Single layers that contain sulfur and their mean nearest-neighbour distance and band gap

Listed below are 19 single layers that contain sulfur together with their mean nearest-neighbour distance and band gap. These values were obtained from calculations with PBE performed in GPAW.

| crystal | mean nearest-neighbour distance (Å) | band gap (eV) |
|---|---|---|
| TiPtSeS3 | 2.39 | 0.8 |
| Pd2TeSe2S | 2.39 | 1.1 |
| NbRuS4 | 2.40 | 0.0 |
| ZnIn2S4 | 2.44 | 0.0 |
| TaPtS4 | 2.44 | 0.0 |
| Mo3Se4S2 | 2.47 | 1.5 |
| PtSn3S8 | 2.49 | 1.6 |
| NbSnS4 | 2.50 | 0.0 |
| SiGeSn2Se6S2 | 2.51 | 0.4 |
| TaNbSe2S2 | 2.52 | 0.0 |
| ZrHf2TeS5 | 2.58 | 0.2 |
| HfPtTe2SeS | 2.59 | 0.0 |
| In2S3 | 2.60 | 1.1 |
| Hf6Ta2TeSe14S | 2.63 | 0.0 |
| InSbS3 | 2.66 | 1.0 |
| MnBi2S4 | 2.68 | 0.8 |
| Sc3BiTe3Se2S | 2.73 | 0.8 |
| Pb8Se5S3 | 2.74 | 1.9 |
| Bi2Se2S | 2.90 | 0.9 |

The values in the table gave no indication that the mean nearest-neighbour distance depended on the band gap in a systematic way.